**Results for point defects in crystals that contain molybdenum: distance to the site's neighbours, density of states near the Fermi level and change in volume per atom**

This table holds distance to the site's neighbours, density of states near the Fermi level and change in volume per atom of 8 point defects in crystals that contain molybdenum, all worked out by calculation in the unnamed plane-wave code with r2SCAN.

```
crystal	crystal structure	defect	mean distance to neighbours (Å)	DOS within 0.4 eV of the Fermi level (states/eV per atom)	change in volume (%)
BaMo6S8	R-3	16.7% Bi	3.200	0.4	12.2
Mo	bcc	Ag-doped, cell of 32 atoms	2.797	0.6	0.3
Al5Mo	R-3c	3.33% Ga	2.786	0.2	0.0
MoP2	Cmc2_1	25% Ag	2.728	0.3	6.0
MoSi2	I4/mmm	Mn-doped, cell of 27 atoms	2.564	0.1	-1.3
NiMoP	P-62m	16.7% As	2.292	0.6	1.7
TaMoN	P4/nmm	V-doped, cell of 24 atoms	2.187	0.3	-1.2
WMo2C3	P-6m2	Cr-doped, cell of 24 atoms	2.152	0.2	-1.6
```

Of the crystals listed, BaMo6S8 with 16.7% Bi has the largest change in volume per atom (12.2 %). The smallest belongs to Cr-doped WMo2C3 (-1.6 %). As a rule, though with exceptions, a crystal with a larger change in volume per atom here also has a larger distance to the site's neighbours.

Not every pair follows the tendency. MoP2 with 25% Ag has a larger change in volume per atom than Ag-doped Mo (6.0 % and 0.3 %), but its distance to the site's neighbours is smaller (2.728 Å and 2.797 Å). A further exception is NiMoP with 16.7% As against Al5Mo with 3.33% Ga. Its change in volume per atom is larger, 1.7 % to 0.0 %, but its distance to the site's neighbours, 2.292 Å, is smaller than the 2.786 Å of Al5Mo with 3.33% Ga.